The table gives calculated values of the mean nearest-neighbour distances for 9 crystals of space group P-4m2 that contain carbon. The calculations were done in CP2K with PBEsol. The mean atomic mass does not come from the calculations, since it is fixed by the chemical formula.

| crystal | mean nearest-neighbour distance (Å) | mean atomic mass (u) |
|---|---|---|
| ScInSnC2 | 2.4173 | 60.50 |
| GePb4C3 | 2.3901 | 117.18 |
| ScInHgC2 | 2.3744 | 76.88 |
| ScInCdC2 | 2.3502 | 59.24 |
| ScZnInC2 | 2.2478 | 49.84 |
| Si7C | 2.2182 | 26.08 |
| Si2GeC | 2.0707 | 35.20 |
| Si3C | 2.0603 | 24.07 |
| SiC3 | 1.6921 | 16.03 |

ScInSnC2 has the largest mean nearest-neighbour distance in the table (2.4173 Å), while the smallest mean nearest-neighbour distance belongs to SiC3 (1.6921 Å). On the whole, the mean nearest-neighbour distance tends to be larger where the mean atomic mass is higher. GePb4C3 departs from this tendency: its mean atomic mass is higher than that of ScInSnC2 (117.18 u against 60.50 u), yet its mean nearest-neighbour distance is smaller (2.3901 Å against 2.4173 Å).